## Calculated values of density of states near the Fermi level and distance to the site's neighbours for point defects in crystals that contain tin

I ran rev-vdW-DF2 calculations in VASP for 10 point defects in crystals that contain tin, and the table gives the density of states near the Fermi level and distance to the site's neighbours that came out of them.

| crystal | crystal structure | defect | DOS within 0.4 eV of the Fermi level (states/eV per atom) | mean distance to neighbours (Å) |
|---|---|---|---|---|
| VSnSe4 | P2/m | 25% Br | 0.54 | 2.879 |
| CuSn5O6 | P4mm | 8.33% N | 0.19 | 1.920 |
| Pt2SnSe6 | P-3m1 | 12.5% In | 0.24 | 2.734 |
| WSnO5 | Pmma | 10% H | 0.17 | 1.954 |
| Sn | diamond | 12.5% Al | 0.39 | 2.713 |
| TaSnSe2S2 | Pm | Cl-doped, cell of 24 atoms | 0.31 | 2.780 |
| CuSn3O4 | P4mm | 8.33% Al | 0.12 | 1.835 |
| GeSnSe4 | P-3m1 | Al-doped, cell of 24 atoms | 0.46 | 2.591 |
| WSnTe4 | P-6m2 | 25% Sb | 0.73 | 2.793 |
| SnO | P4/nmm | 6.25% Sb | 0.07 | 2.127 |

I find the largest distance to the site's neighbours for VSnSe4 with 25% Br, 2.879 Å, and the smallest for CuSn3O4 with 8.33% Al, 1.835 Å. On the whole, the distance to the site's neighbours is larger where the density of states near the Fermi level is higher, though not in every case. Compare CuSn5O6 with 8.33% N with SnO with 6.25% Sb. Although CuSn5O6 with 8.33% N has the higher density of states near the Fermi level, 0.19 states/eV per atom against 0.07 states/eV per atom, its distance to the site's neighbours of 1.920 Å is smaller than that of SnO with 6.25% Sb, 2.127 Å.